## Calculated minimum direct gaps for crystals that contain selenium

For 10 crystals that contain selenium, the minimum direct gaps were computed at the LDA level with VASP 6.6.1. The values are given in the table. The mean atomic mass in the table was obtained directly from the formula and not from the calculations.

| crystal | mean atomic mass (u) | minimum direct gap (eV) |
|---|---|---|
| BeSe (NiAs type) | 44.0 | 2.43 |
| MgSe (zinc blende) | 51.6 | 2.56 |
| MgSe (rock salt) | 51.6 | 2.62 |
| Mg7Te5SeS (Cm) | 65.7 | 2.03 |
| LiInSe2 (I4/mcm) | 69.9 | 1.18 |
| SnSeS (I4_1md) | 76.6 | 0.47 |
| ZnAg2SiSe4 (I-4) | 78.1 | 0.75 |
| MoTeSe (R3m) | 100.8 | 1.33 |
| La2Se3 (P-3m1) | 102.9 | 1.57 |
| Bi2Se3 (Pnma) | 131.0 | 0.85 |

In general, a higher mean atomic mass went together with a smaller minimum direct gap, although not in every case. Against this tendency, the mean atomic mass of La2Se3 (102.9 u) exceeded that of SnSeS (76.6 u), while the minimum direct gap of La2Se3, at 1.57 eV, was larger than that of SnSeS, at 0.47 eV. Grouping the crystals showed a mean minimum direct gap of 2.40 eV for the 3 that contain magnesium, against 1.23 eV for all others.